This table summarizes mean nearest-neighbour distance and density of 17 crystals that contain niobium, as computed at the r2SCAN level with VASP. Mean atomic mass is derived from composition, not from the calculations.

| crystal | structure | mean nearest-neighbour distance (Å) | density (g/cm³) | mean atomic mass (u) |
|---|---|---|---|---|
| TaNb6N7 | R-3 | 2.142 | 9.2 | 59.7 |
| NbVNi6 | Pmm2 | 2.459 | 9.0 | 62.0 |
| NbSnPb2O6 | P4/mmm | 2.193 | 8.8 | 72.2 |
| TaNb5C6 | P-6m2 | 2.270 | 8.6 | 59.8 |
| Ti2TaNbCu2Ru2 | Pmmm | 2.673 | 9.7 | 87.4 |
| ZrNb2GeO8 | I-42m | 1.928 | 6.2 | 39.8 |
| Hf4NbN5 | I4/mmm | 2.219 | 12.8 | 87.7 |
| Hf2TiNbN4 | P2/m | 2.202 | 10.6 | 69.2 |
| Zr4NbC3N2 | Imm2 | 2.282 | 7.0 | 52.2 |
| Sc2TaNbO8 | Immm | 1.996 | 5.7 | 41.0 |
| HfTi2NbSi4 | Pmmm | 2.619 | 6.4 | 59.9 |
| NbPb2SbO6 | Pmm2 | 2.050 | 7.4 | 72.5 |
| Nb2Cd3Bi4 | P-43m | 2.811 | 8.0 | 151.0 |
| BaSrZrNbO6 | F-43m | 2.209 | 6.0 | 50.5 |
| NbW3 | Fm-3m | 2.763 | 16.5 | 161.1 |
| NbCu | CsCl type | 2.692 | 8.6 | 78.2 |
| TiNbSe4 | Pmn2_1 | 2.531 | 5.7 | 76.1 |

A larger mean nearest-neighbour distance mostly goes with a higher mean atomic mass, though not in every case. An exception is Zr4NbC3N2, whose mean nearest-neighbour distance of 2.282 Å exceeds that of NbPb2SbO6 (2.050 Å), yet whose mean atomic mass (52.2 u) is lower than that of NbPb2SbO6 (72.5 u). The trend is also broken by HfTi2NbSi4, whose mean nearest-neighbour distance (2.619 Å) is larger than that of Hf4NbN5 (2.219 Å) but whose mean atomic mass (59.9 u) is lower than the 87.7 u found for Hf4NbN5. Across the set, mean nearest-neighbour distance spans 1.928 Å (ZrNb2GeO8) to 2.811 Å (Nb2Cd3Bi4).